Table of mean nearest-neighbour distance, formation energy and density for 8 crystals of space group Imm2. The calculations were done in the unnamed code with PBEsol. The column for mean atomic mass is just taken from the formula, no calculation involved.

```
crystal       mean atomic mass (u)  mean nearest-neighbour distance (Å)  formation energy (eV/atom)  density (g/cm³)
HfTi2CN2                        52                               2.1332                      -1.592            8.446
Mg2Zn2CdO5                      37                               1.9954                      -1.828            4.898
Sc2GeTe2S2                      69                               2.5679                      -1.045            4.763
Hf2Ti2NbC2N3                    61                               2.1759                      -1.446            9.484
SiGe4Sn4C                       81                               2.4026                       0.309            5.614
GaIn2AsP2                       73                               2.4369                      -0.252            4.950
Cd4HgTe4Se                     124                               2.7411                      -0.352            6.239
Ag2Au6Sn                       168                               2.8813                      -0.052           15.996
```

Ag2Au6Sn comes out with the largest mean nearest-neighbour distance, 2.8813 Å. The smallest mean nearest-neighbour distance belongs to Mg2Zn2CdO5, at 1.9954 Å. In most cases the crystal with the larger mean nearest-neighbour distance also has the higher mean atomic mass. Compare Sc2GeTe2S2 with SiGe4Sn4C: mean nearest-neighbour distance is 2.5679 Å and 2.4026 Å, mean atomic mass is 69 u and 81 u. So Sc2GeTe2S2 has the larger mean nearest-neighbour distance but the lower mean atomic mass.